Effective electron mass and band gap of crystals that contain zinc

For 10 crystals that contain zinc, we calculated the effective electron mass and band gap. The calculations used PBEsol and were carried out in GPAW 26.7.0. These calculations start from structures relaxed with PBE.

```
crystal	structure	electron mass (mₑ)	band gap (eV)
ZnCd2TeSeS	Pmm2	0.060	0.368
MgZnCd8Se10	Pm	0.058	0.519
ZnPb2Se2S	Cm	0.308	0.979
Zn3Al2GaIn3O12	Cm	0.219	1.446
HfZnF6	Fm-3m	0.582	6.102
ZnCO3	R-3c	0.641	3.479
ZnCdSn2O4	Pm	0.508	0.634
Zn3AlGa2In3O12	Cm	0.195	1.231
ZnIn2O4	spinel	0.163	1.079
MgZnGa4O8	F-43m	0.239	2.580
```

The band gap is largest for HfZnF6 (6.102 eV) and smallest for ZnCd2TeSeS (0.368 eV). Look down the table, and a pattern appears. A larger effective electron mass generally goes with a larger band gap. ZnCdSn2O4 and Zn3Al2GaIn3O12 go against this tendency. ZnCdSn2O4 has the larger effective electron mass, 0.508 mₑ against 0.219 mₑ. Yet its band gap is smaller, 0.634 eV against 1.446 eV. The mean band gap comes to 0.507 eV for the 3 crystals that contain cadmium. It comes to 2.414 eV for all the others.